## Films that contain oxygen, calculated band gap, mean nearest-neighbour distance and surface energy

Values of band gap, mean nearest-neighbour distance and surface energy for 10 films that contain oxygen are given below. They were calculated with Quantum ESPRESSO at the PBEsol level.

| crystal | crystal structure | film | band gap (eV) | mean nearest-neighbour distance (Å) | surface energy (J/m²) |
|---|---|---|---|---|---|
| TiIrO4(010) | P2_1/c | 4.8 Å | 0.000 | 1.87 | 1.503 |
| Mn2CoO3(001) | Immm | 4.5 Å | 0.000 | 2.08 | 1.492 |
| LiTaO3(010) | Cmcm | 7.5 Å | 0.000 | 1.85 | 3.163 |
| RuO2(110) | Pa-3 | 5.1 Å | 0.000 | 1.88 | 1.952 |
| Mg2ZnCdO4(110) | P4mm | 4.4 Å | 1.474 | 2.10 | 0.732 |
| LiMnPO4(100) | I-4 | 12.1 Å | 1.647 | 1.66 | 0.618 |
| Y2O3(0001) | R-3c | 14.9 Å | 2.338 | 2.18 | 1.520 |
| HfTiO4(001) | P2_1 | 5.1 Å | 2.895 | 1.89 | 2.506 |
| Li5AlO4(010) | Pmmn | 6.4 Å | 3.171 | 1.81 | 1.031 |
| SiO2(010) | Pna2_1 | 7.1 Å | 3.611 | 1.58 | 2.006 |

The surface energy does not follow the mean nearest-neighbour distance in any clear way in these data.